**Table of formation energy and mean nearest-neighbour distance for crystals that contain nitrogen**

We calculated the formation energy and mean nearest-neighbour distance of 8 crystals that contain nitrogen. The method was PET-OMAD-S, and the program was UPET. The results are in the table.

```json
[
  {"crystal": "Al2In3As4N", "structure": "R3m", "formation energy (eV/atom)": -0.13, "mean nearest-neighbour distance (Å)": 2.410},
  {"crystal": "TiTaCN", "structure": "R3m", "formation energy (eV/atom)": -1.27, "mean nearest-neighbour distance (Å)": 2.146},
  {"crystal": "Al3Ga3PN5", "structure": "Cm", "formation energy (eV/atom)": -0.79, "mean nearest-neighbour distance (Å)": 1.943},
  {"crystal": "AlIn5N6", "structure": "P31m", "formation energy (eV/atom)": -0.25, "mean nearest-neighbour distance (Å)": 2.045},
  {"crystal": "Li2SnN2", "structure": "P-3m1", "formation energy (eV/atom)": -0.38, "mean nearest-neighbour distance (Å)": 2.094},
  {"crystal": "Zr4C3N", "structure": "R-3m", "formation energy (eV/atom)": -1.24, "mean nearest-neighbour distance (Å)": 2.302},
  {"crystal": "AlIn3As2N2", "structure": "C2", "formation energy (eV/atom)": -0.21, "mean nearest-neighbour distance (Å)": 2.157},
  {"crystal": "RuMoN2", "structure": "P6_3/mmc", "formation energy (eV/atom)": -0.13, "mean nearest-neighbour distance (Å)": 2.129}
]
```

The 3 crystals that contain indium had a mean formation energy of -0.20 eV/atom. The others averaged -0.76 eV/atom. We looked for a link between formation energy and mean nearest-neighbour distance. The table showed none that was clear.